For 10 crystals that contain aluminium I calculated the band gaps with mTASK, using VASP 6.6.1. The results are in the table. The crystal structures had been relaxed with r2SCAN before these calculations. Unlike the other columns, the mean atomic mass came from the formula alone.

| crystal | mean atomic mass (u) | band gap (eV) |
|---|---|---|
| Ba2TaAlO6 (Fm-3m) | 57.86 | 4.8 |
| AlP (zinc blende) | 28.98 | 2.8 |
| ScAlIn2N4 (Cm) | 44.70 | 2.5 |
| Al2In3P5 (R3m) | 55.33 | 2.4 |
| Al2In3Sb5 (R3m) | 100.72 | 1.0 |
| Al3Ni2 (P-3m1) | 39.67 | 0.0 |
| Al8Co (I4/mmm) | 30.53 | 0.0 |
| La3AlO (Pm-3m) | 91.94 | 0.0 |
| Al3Ru2 (I4/mmm) | 56.62 | 0.0 |
| Al4CoPd4 (Cm) | 65.84 | 0.0 |

Plotting the mean atomic mass against the band gap for these crystals gave no clear pattern.